## Computed values of densities of states near the Fermi level across crystals of space group P4/mmm

The table below lists the densities of states near the Fermi level of 13 crystals of space group P4/mmm, calculated with WC in ABINIT. The geometries were taken from an earlier relaxation carried out with r2SCAN. The mean atomic mass is obtained from the composition and does not depend on the calculations.

```
crystal    DOS within 0.2 eV of the Fermi level (states/eV per atom)  mean atomic mass (u)
Hg2Pt                                                            0.3                198.75
TiNbCN                                                           0.4                 41.70
CrMoO6                                                           0.5                 30.49
WGeO4                                                            0.5                 53.41
NiMo                                                             1.1                 77.32
ZrNbCN                                                           0.4                 52.54
BaSrNb2O6                                                        0.3                 50.68
TaNbGa6                                                          0.2                 86.52
ZrMoN2                                                           0.7                 53.80
CrReO6                                                           0.3                 41.77
TiMoN2                                                           0.6                 42.96
TiAl                                                             0.9                 37.42
HfNbCN                                                           0.4                 74.35
```

Of the crystals in the table, NiMo has the highest density of states near the Fermi level at 1.1 states/eV per atom, and TaNbGa6 the lowest at 0.2 states/eV per atom. The mean atomic mass and the density of states near the Fermi level do not appear to be related in any systematic way here. Averaged over the 4 crystals that contain molybdenum, the density of states near the Fermi level is 0.7 states/eV per atom. For the others, the average is 0.4 states/eV per atom.